The table below holds the mean nearest-neighbour distance and bulk modulus of 8 crystals of three elements. All values were calculated with PBEsol in VASP.

| crystal | mean nearest-neighbour distance (Å) | bulk modulus (GPa) |
|---|---|---|
| Hf3MoN4 (Cmmm) | 2.203 | 294 |
| YScN2 (C2/m) | 2.297 | 186 |
| VWSi (half-Heusler) | 2.532 | 164 |
| Al2CoAg (Heusler) | 2.598 | 148 |
| YPtAs (half-Heusler) | 2.744 | 114 |
| MgGeS3 (R-3) | 2.410 | 77 |
| LaPbTe2 (P4/mmm) | 3.214 | 51 |
| SiGe6O8 (F-43m) | 1.831 | 41 |

Of the crystals listed, LaPbTe2 has the largest mean nearest-neighbour distance, at 3.214 Å, and SiGe6O8 the smallest mean nearest-neighbour distance, at 1.831 Å. No evident pattern links the mean nearest-neighbour distance to the bulk modulus among these crystals.